# Calculated maximum atomic spin moment, volume per atom and formation energy of crystals that contain calcium

For 9 crystals that contain calcium, we calculated the maximum atomic spin moment, volume per atom and formation energy using PBE as implemented in Quantum ESPRESSO 7.5, and the results are collected here.

| crystal | max. spin moment of an atom (μB) | volume per atom (Å³) | formation energy (eV/atom) |
|---|---|---|---|
| CaTi4O8 (R-3m) | 0.36 | 13.26 | -2.98 |
| CaMgTi4O8 (Amm2) | 0.09 | 10.46 | -2.87 |
| Ca2TiMnO6 (P4/mmm) | 2.33 | 11.16 | -2.65 |
| SrCaFe2O4 (I4/mmm) | 2.74 | 12.80 | -1.96 |
| SrCaFePbO6 (F-43m) | 2.72 | 13.26 | -1.71 |
| SrCaIr2O6 (Amm2) | 0.15 | 12.10 | -1.65 |
| CaCoPdP2 (I-4m2) | 1.16 | 15.59 | -0.76 |
| CaMn2AsP (P3m1) | 3.46 | 19.79 | -0.69 |
| CaFeCoBi2 (I-4m2) | 2.79 | 23.01 | 0.04 |

Crystals with a larger maximum atomic spin moment tend to have a larger volume per atom as well. For SrCaFe2O4 and CaCoPdP2 the pattern is reversed: SrCaFe2O4 leads in maximum atomic spin moment (2.74 μB against 1.16 μB), yet its volume per atom is smaller (12.80 Å³ against 15.59 Å³). On average, the maximum atomic spin moment is 2.75 μB for the 3 crystals that contain iron and 1.26 μB for the others.